### Films with (10-10) faces: electron affinity, ionisation energy and minimum direct gap

The following table gives electron affinity, ionisation energy and minimum direct gap for 9 films with (10-10) faces, as calculated by GPAW at the PBEsol level. Structure relaxation was carried out with PBE prior to the calculations reported here.

```
crystal,crystal structure,film,electron affinity (eV),ionisation energy (eV),minimum direct gap (eV)
Si(10-10),P6_3/mmc,"10.0 Å, H-capped",3.810,4.54,0.7
SiC(10-10),P6_3mc,"5.4 Å, H-capped",2.044,5.08,3.0
CsInI2(10-10),P-3m1,4.5 Å,2.831,5.13,2.3
InP(10-10),wurtzite,10.9 Å,4.159,5.16,1.0
CdTe(10-10),wurtzite,12.1 Å,4.173,5.37,1.2
CsTlI2(10-10),P-3m1,4.5 Å,2.677,5.44,2.8
Zn4SeS3(10-10),–,"13 Å, Se at the surface",3.947,5.61,1.7
ZnS(10-10),wurtzite,16.7 Å,4.001,6.05,2.0
LuF3(10-10),P-3m1,13.4 Å,2.096,8.69,6.6
```

The data show a general tendency for electron affinity to fall as minimum direct gap rises. The tendency does not hold for CdTe(10-10) compared with Si(10-10). Although CdTe(10-10) has the larger minimum direct gap (1.2 eV, against 0.7 eV for Si(10-10)), its electron affinity of 4.173 eV is larger than the 3.810 eV of Si(10-10). Minimum direct gap ranges from 0.7 eV for Si(10-10) to 6.6 eV for LuF3(10-10).